The table lists the net spin moments per atom of 11 crystals of two elements, calculated with HSEsol in VASP 6.6.1. The calculations used crystal structures that had been relaxed with PBE. The mean atomic mass is not a calculated result but follows directly from the chemical formula.

```json
[
  {"crystal": "MnS2 (Pnnm)", "net moment per atom (μB)": 0.0, "mean atomic mass (u)": 40},
  {"crystal": "CrTe (rock salt)", "net moment per atom (μB)": 2.0, "mean atomic mass (u)": 90},
  {"crystal": "CeB6 (Pm-3m)", "net moment per atom (μB)": 0.1, "mean atomic mass (u)": 29},
  {"crystal": "MnTe (rock salt)", "net moment per atom (μB)": 2.5, "mean atomic mass (u)": 91},
  {"crystal": "AlFe (CsCl type)", "net moment per atom (μB)": 0.4, "mean atomic mass (u)": 41},
  {"crystal": "MnS (rock salt)", "net moment per atom (μB)": 2.5, "mean atomic mass (u)": 43},
  {"crystal": "MnAl (CsCl type)", "net moment per atom (μB)": 1.7, "mean atomic mass (u)": 41},
  {"crystal": "CrSi2 (fluorite)", "net moment per atom (μB)": 1.1, "mean atomic mass (u)": 36},
  {"crystal": "NiO (rock salt)", "net moment per atom (μB)": 1.0, "mean atomic mass (u)": 37},
  {"crystal": "EuO (rock salt)", "net moment per atom (μB)": 3.5, "mean atomic mass (u)": 84},
  {"crystal": "PrN (rock salt)", "net moment per atom (μB)": 0.9, "mean atomic mass (u)": 77}
]
```

Crystals with a larger net spin moment per atom tend to have a higher mean atomic mass, although not without exception. One deviation concerns CrSi2 and AlFe: with 1.1 μB against 0.4 μB, CrSi2 has the larger net spin moment per atom, yet its mean atomic mass, 36 u, is lower than the 41 u of AlFe. Of the crystals in the table, EuO has the largest net spin moment per atom (3.5 μB) and MnS2 the smallest net spin moment per atom (0.0 μB).